### Table of longitudinal speed of sound, shear modulus and elastic constant C33 for crystals of space group R3m

The table below contains 19 crystals of space group R3m, together with their longitudinal speed of sound, shear modulus and elastic constant C33 as calculated in UPET 0.3.1 with PET-OMAD-S.

```
crystal      longitudinal speed of sound (km/s)  shear modulus (GPa)  C33 (GPa)
InAuTe2                                     2.9                   12         64
Cd2Hg2Te3Se                                 2.9                   13         67
Cd2Pb3Te2S3                                 3.3                   20         76
Ga4CdBi4S                                   3.1                   17         76
GaIn3Sb4                                    3.5                   21         80
LuYBiAs                                     3.4                   28         89
Al4SbAs2P                                   5.5                   33        130
Si8GeSn                                     6.4                   41        153
CuSiAsS                                     5.5                   38        163
LuScPt2Bi2                                  3.6                   45        164
Si9C                                        8.3                   53        216
NiS                                         6.3                   63        217
TaAlSiC                                     5.9                   84        316
Sc4In3N7                                    7.4                  115        351
Nb3WMo3                                     4.9                   33        364
YSc2Ga2N5                                   7.2                   79        377
Hf2TiNbN4                                   6.5                  143        380
Ti3Ta2Nb2N7                                 7.0                  132        392
YSc3Al3N7                                   9.4                  147        479
```

The elastic constant C33 is highest for YSc3Al3N7, at 479 GPa, and lowest for InAuTe2, at 64 GPa. The shear modulus broadly follows the elastic constant C33: where the elastic constant C33 is higher, the shear modulus is mostly higher too. One exception concerns Nb3WMo3 and Si9C. The elastic constant C33 is higher for Nb3WMo3 (364 GPa) than for Si9C (216 GPa), while the shear modulus of Nb3WMo3, at 33 GPa, is lower than that of Si9C, at 53 GPa. Among the crystals listed, 5 contain nitrogen. Their mean elastic constant C33 is 396 GPa, compared with 155 GPa for the rest. Although the elastic constant C33 of YSc2Ga2N5 (377 GPa) is close to that of Hf2TiNbN4 (380 GPa), their shear modulus differs clearly: 79 GPa against 143 GPa.